Each row is one of 7 films that contain cobalt. The columns hold the work function and density of states near the Fermi level. We calculated them in GPAW 26.7.0 with LDA. The structures used here come from an earlier relaxation with r2SCAN.

| crystal | crystal structure | film | work function (eV) | DOS within 0.2 eV of the Fermi level (states/eV per atom) |
|---|---|---|---|---|
| LiCoAs(001) | P4/nmm | 18.2 Å | 3.14 | 0.823 |
| TiCoSi4(010) | Amm2 | 3.5 Å | 4.78 | 0.758 |
| TiTaAl3Co(010) | Amm2 | 7.3 Å | 4.34 | 0.726 |
| CoWP(001) | Pnma | 13.4 Å | 4.61 | 0.645 |
| CoP(100) | Pnma | 7.5 Å | 5.32 | 0.617 |
| CoNiB2(001) | P2_1/m | 16.0 Å | 4.96 | 0.486 |
| CoNi2Si6(100) | I4/mmm | 7.6 Å | 5.12 | 0.258 |

Crystals with a higher density of states near the Fermi level tend to have a smaller work function. TiCoSi4(010) and TiTaAl3Co(010) break the pattern. TiCoSi4(010) has the higher density of states near the Fermi level, at 0.758 states/eV per atom against 0.726 states/eV per atom. Its work function, 4.78 eV, is larger than the 4.34 eV of TiTaAl3Co(010). LiCoAs(001) has the highest density of states near the Fermi level in the table, at 0.823 states/eV per atom. CoNi2Si6(100) has the lowest density of states near the Fermi level, at 0.258 states/eV per atom.